### Densities of states near the Fermi level for a set of crystals of two elements

The densities of states near the Fermi level of 12 crystals of two elements were calculated with GPAW 26.7.0 at the SCAN level and are collected in the table. Before the calculations, the structures were relaxed using PBE. The mean atomic mass follows from the formula alone and needs no calculation.

| crystal | structure | mean atomic mass (u) | DOS within 0.2 eV of the Fermi level (states/eV per atom) |
|---|---|---|---|
| YAl2 | cubic Laves | 47.6 | 0.53 |
| TiSi2 | Cmcm | 34.7 | 0.25 |
| LuHg | CsCl type | 187.8 | 0.48 |
| ScP | rock salt | 38.0 | 0.10 |
| Hf2Nb | P-3m1 | 150.0 | 0.86 |
| GaMo3 | Pm-3n | 89.4 | 0.46 |
| WN | rock salt | 98.9 | 0.66 |
| Al2Ga | I4/mmm | 41.2 | 0.40 |
| TiCu | P4/nmm | 55.7 | 0.58 |
| TiGe2 | Fddd | 64.4 | 0.35 |
| Al5Cd | P2/m | 41.2 | 0.38 |
| WN | wurtzite | 98.9 | 0.67 |

Hf2Nb has the highest density of states near the Fermi level in the table (0.86 states/eV per atom), and ScP the lowest density of states near the Fermi level (0.10 states/eV per atom). The density of states near the Fermi level generally follows the mean atomic mass: where one is higher, the other is usually higher. The tendency does not hold for LuHg against WN (rock salt): the mean atomic mass is higher for LuHg (187.8 u against 98.9 u), whereas its density of states near the Fermi level is lower (0.48 states/eV per atom against 0.66 states/eV per atom).